For 14 antimony-doped crystals that contain sulfur, we calculated the distance to the site's neighbours and change in volume per atom with PET-OMat-S+D3(BJ) in UPET, and the results are gathered in the table below.

```
crystal,crystal structure,defect,mean distance to neighbours (Å),change in volume (%)
La4Te3S3,R3m,"Sb-doped, cell of 30 atoms",3.19,-1.05
HfPtSe2S2,Pm,"Sb-doped, cell of 24 atoms",2.94,-0.75
Hf2Se3S,Pm,"Sb-doped, cell of 24 atoms",2.90,0.30
SnSeS,P3m1,"Sb-doped, +0.75% biaxial strain in the (0001) plane, cell of 27 atoms",2.89,-0.42
HfSeS,P-3m1,"Sb-doped, cell of 24 atoms",2.87,1.48
W4Te2Se3S3,P3m1,"Sb-doped, cell of 36 atoms",2.76,-0.30
Mg4Te3S,P3m1,"Sb-doped, cell of 32 atoms",2.72,0.00
Al2SeS,P-6m2,"Sb-doped, −2.25% biaxial strain in the (0001) plane, cell of 32 atoms",2.65,1.73
GaS,P6_3/mmc,"Sb-doped, cell of 32 atoms",2.59,3.00
Zn5CdSe3S3,P3m1,"Sb-doped, cell of 36 atoms",2.55,2.35
Zn2SeS,P-4m2,"Sb-doped, cell of 32 atoms",2.54,2.63
WMo3S8,Imm2,"Sb-doped, cell of 24 atoms",2.53,3.16
NbSeSBr2,C2/m,"Sb-doped, cell of 30 atoms",2.51,1.73
LiHS,Pmc2_1,"Sb-doped, cell of 24 atoms",1.73,4.59
```

Sb-doped LiHS has the largest change in volume per atom of the table, 4.59 %. At the other end is Sb-doped La4Te3S3, with -1.05 %. Crystals with a larger distance to the site's neighbours mostly have a smaller change in volume per atom, although this is a tendency rather than a strict rule. Not every pair follows this. Although Sb-doped GaS has a larger distance to the site's neighbours than Sb-doped NbSeSBr2 (2.59 Å against 2.51 Å), its change in volume per atom is larger (3.00 % against 1.73 %). If we separate out the 3 crystals that contain tellurium, their change in volume per atom averages -0.45 %. For the rest, the average is 1.80 %.